Crystals that contain arsenic: formation energies

The table below lists the calculated formation energies of 19 crystals that contain arsenic, obtained with PBE in Quantum ESPRESSO 7.5. Keep in mind that the mean atomic mass follows from the formula alone.

| crystal | mean atomic mass (u) | formation energy (eV/atom) |
|---|---|---|
| LaAsO4 (Cmc2_1) | 46 | −2.138 |
| Y2Si3As4O3 (P-42_1m) | 51 | −1.356 |
| Y3Sb2As (Immm) | 98 | −1.283 |
| Al4AsN3 (Pmm2) | 28 | −0.924 |
| Nb2AsP (Cm) | 73 | −0.856 |
| Ba3Hg3As2P (P-6) | 133 | −0.667 |
| K4Ag2AsP (C2/m) | 60 | −0.386 |
| Al8Sb3As3P2 (P3m1) | 54 | −0.347 |
| Ga6SbAs3P2 (Cm) | 69 | −0.313 |
| Ga2In3As2P3 (Imm2) | 73 | −0.273 |
| GaIn3As4 (R3m) | 89 | −0.250 |
| Al2In3Bi2As3 (R3m) | 104 | −0.118 |
| Al6Sb4AsN (P3m1) | 61 | −0.101 |
| MgRhAs2 (R3m) | 69 | −0.084 |
| SnAs (rock salt) | 97 | −0.056 |
| Al2BSbAs2 (Cm) | 56 | −0.047 |
| ScGa2B3As6 (P3m1) | 56 | −0.013 |
| ZnAlCuAs2 (Pmmm) | 61 | 0.154 |
| InBAs2 (P3m1) | 69 | 0.276 |

Plotted against each other, mean atomic mass and formation energy would show no clear trend in this table. Both Y3Sb2As and SnAs have close values of mean atomic mass (98 u and 97 u), yet Y3Sb2As has a formation energy of −1.283 eV/atom and SnAs one of −0.056 eV/atom. Splitting the table helps. For the 3 crystals that contain boron, the mean formation energy is 0.072 eV/atom, and for the remaining ones it is −0.562 eV/atom.